### Crystals that contain scandium: calculated transverse speed of sound, volume per atom, shear modulus and bulk modulus

All values of transverse speed of sound, volume per atom, shear modulus and bulk modulus in the table refer to 19 crystals that contain scandium and were computed with UPET at the PET-OMAD-S level.

| crystal | transverse speed of sound (km/s) | volume per atom (Å³) | shear modulus (GPa) | bulk modulus (GPa) |
|---|---|---|---|---|
| Sc3Al2InN6 (P-1) | 5.143 | 10.5 | 135.2 | 197.9 |
| YSc3AlN5 (Cm) | 5.248 | 11.3 | 130.7 | 189.5 |
| ScTi3Ru4 (Im-3m) | 3.255 | 14.5 | 90.1 | 190.0 |
| Sc4S3N (Pm-3m) | 4.445 | 15.5 | 76.6 | 116.2 |
| Sc2Al5Rh (I4/mmm) | 4.095 | 16.3 | 70.1 | 103.3 |
| YScSi2O7 (C2) | 4.018 | 12.1 | 60.8 | 144.9 |
| ScTaIn2As2 (F222) | 2.493 | 18.9 | 55.2 | 107.6 |
| ScNi2Sn (Heusler) | 2.622 | 14.7 | 54.5 | 133.5 |
| Sc2NiPdSb2 (P-4m2) | 2.762 | 19.6 | 53.8 | 104.0 |
| YScPt2Sb2 (P-4m2) | 2.354 | 22.1 | 53.3 | 111.2 |
| ScRu (CsCl type) | 2.525 | 15.8 | 48.8 | 141.1 |
| Sc4Cu3Ru (Im-3m) | 2.744 | 16.3 | 45.2 | 105.5 |
| Y3Sc2InAs6 (P3m1) | 2.672 | 22.3 | 40.8 | 78.6 |
| Sc2Ir (I4/mcm) | 2.074 | 19.5 | 34.5 | 104.1 |
| Na3Sc2InS6 (C2/m) | 3.133 | 20.1 | 31.5 | 51.0 |
| Sc3PbSe4 (Pm-3m) | 2.219 | 22.0 | 30.5 | 75.3 |
| LaScAs2 (P4/mmm) | 2.260 | 24.9 | 28.4 | 63.9 |
| YScGaAu (P-43m) | 1.844 | 20.4 | 27.6 | 83.3 |
| LiSc2Rh (Heusler) | 2.351 | 16.9 | 27.1 | 88.4 |

The bulk modulus is highest for Sc3Al2InN6 (197.9 GPa) and lowest for Na3Sc2InS6 (51.0 GPa). Across the table, the volume per atom generally runs opposite to the bulk modulus: where the bulk modulus is higher, the volume per atom is usually smaller.

Not all pairs follow the trend. For YScPt2Sb2, the bulk modulus is higher than for LiSc2Rh (111.2 GPa against 88.4 GPa), while the volume per atom of YScPt2Sb2 (22.1 Å³) is larger than that of LiSc2Rh (16.9 Å³). An additional exception appears for Y3Sc2InAs6 and Na3Sc2InS6, where the higher bulk modulus belongs to Y3Sc2InAs6 (78.6 GPa, as opposed to 51.0 GPa) even though the volume per atom of Y3Sc2InAs6 is larger (22.3 Å³ compared with 20.1 Å³). A mean bulk modulus of 167.9 GPa is found for the 3 crystals that contain nitrogen, against 105.4 GPa for the remaining crystals.